For 16 crystals that contain bromine, the minimum direct gap and volume per atom given below were calculated with PBE using Quantum ESPRESSO 7.5.

```
crystal       structure  minimum direct gap (eV)  volume per atom (Å³)
K3BrCl2            Immm                    4.624                 34.13
Cs3BrCl2          P-6m2                    4.373                 45.93
SrCaBr4            R-3m                    4.154                 32.57
Cs4RbBr2F3       P4/mmm                    4.146                 30.88
Li2IBr              R3m                    4.040                 29.42
Cs2Zn2Br3Cl3      P-6m2                    3.511                 31.78
Mg3Br4F2         I4/mmm                    3.323                 26.25
Ca2BrN             R-3m                    2.448                 20.75
Li6Br3N            C2/m                    2.411                 19.00
Ag2IBr           P4/nmm                    2.335                 27.16
BaNa4S2Br2       P4/mmm                    2.227                 32.47
In2Ag2IBr2Cl       P4mm                    1.757                 37.32
Cd3Br4F2         I4/mmm                    1.680                 31.35
Rb2SnBr6          Fm-3m                    1.277                 36.96
Cs4TaBiBr12       P-3m1                    1.196                 42.63
Cs2SnPbBr6       P4/mmm                    1.100                 42.35
```

Across the table, volume per atom does not follow minimum direct gap in any evident way. Li6Br3N has the smallest volume per atom (19.00 Å³), and Cs3BrCl2 the largest (45.93 Å³). The 5 crystals that contain caesium have a mean volume per atom of 38.71 Å³, the others one of 29.76 Å³.

Volumes obtained with PBE are usually slightly larger than measured ones, which makes the densities slightly too low.